Using UPET at the PET-MAD-S 1.6+D3(BJ) level, I obtained the transverse speed of sound and volume per atom of 19 crystals that contain zinc, as listed below. I obtained the mean atomic mass from the formula of each crystal, not from the calculations.

```
crystal,transverse speed of sound (km/s),mean atomic mass (u),volume per atom (Å³)
ZnGeN2 (R3m),3.848,42,11.39
Zr2Zn4SiGeN8 (P1),3.526,41,11.99
Zn2GaCuS4 (I-42m),2.746,49,18.80
ZnAlInS4 (I-4),2.667,48,21.92
ZnO (wurtzite),2.629,41,11.68
BaZnPF (P4/nmm),2.589,63,19.94
Zn2Cd2SiGeS8 (C2/m),2.473,51,19.49
Zn2GeSe2S2 (Fmm2),2.412,61,22.36
Zn3CdSeS3 (P3m1),2.368,60,21.36
ZnSe (R3m),2.334,72,22.38
ZnTe (P6_222),2.229,96,25.43
BaZnSbF (P4/nmm),2.070,86,23.59
Zn4HgTe5 (Imm2),1.847,110,29.20
Mg2ZnCdTe4 (P-4m2),1.788,92,32.04
Zn5Hg2Te6Se (Imm2),1.783,112,28.82
Zn2CdHgSe4 (R3m),1.778,95,25.45
ZnHgSeS (R3m),1.712,94,23.88
ZnCd2Te3 (Cmc2_1),1.618,112,32.16
MgZnCd4Te6 (Cm),1.589,109,33.09
```

In most cases, the crystal with the larger volume per atom has the lower transverse speed of sound. The tendency does not hold for Zn4HgTe5 and ZnHgSeS: although the volume per atom of Zn4HgTe5 (29.20 Å³) is larger than that of ZnHgSeS (23.88 Å³), the transverse speed of sound of Zn4HgTe5 (1.847 km/s) is higher than that of ZnHgSeS (1.712 km/s). Averaged over the 4 crystals that contain germanium, the transverse speed of sound is 3.065 km/s. The remaining crystals average 2.116 km/s.